Maximum zone-centre phonon frequency without LO shift and density of states near the Fermi level of crystals of space group P3m1

I ran LDA calculations in VASP 6.6.1 for 10 crystals of space group P3m1 and collected their maximum zone-centre phonon frequency without LO shift and density of states near the Fermi level in the table below.

```
crystal	max. phonon at Γ, no LO shift (cm⁻¹)	DOS within 0.2 eV of the Fermi level (states/eV per atom)
GaInAsN	483	0.4
HfMoCN	735	0.3
SiC	932	0.3
CuBSe2	666	0.3
Al3NiPd	378	0.2
SiSn	351	0.2
GaInSbAs	244	0.1
SiGe2Sn	356	0.1
In2SbP	300	0.1
GaInSb2	214	0.0
```

The maximum zone-centre phonon frequency without LO shift ranges from 214 cm⁻¹ for GaInSb2 to 932 cm⁻¹ for SiC. Sorting the table by maximum zone-centre phonon frequency without LO shift puts most crystals in a similar order by density of states near the Fermi level, so a higher maximum zone-centre phonon frequency without LO shift usually means a higher density of states near the Fermi level. One exception is HfMoCN: its maximum zone-centre phonon frequency without LO shift is higher than that of GaInAsN (735 cm⁻¹ against 483 cm⁻¹), yet its density of states near the Fermi level is lower (0.3 states/eV per atom against 0.4 states/eV per atom). Averaged over the 3 crystals that contain antimony, the maximum zone-centre phonon frequency without LO shift is 253 cm⁻¹, against 557 cm⁻¹ for the rest.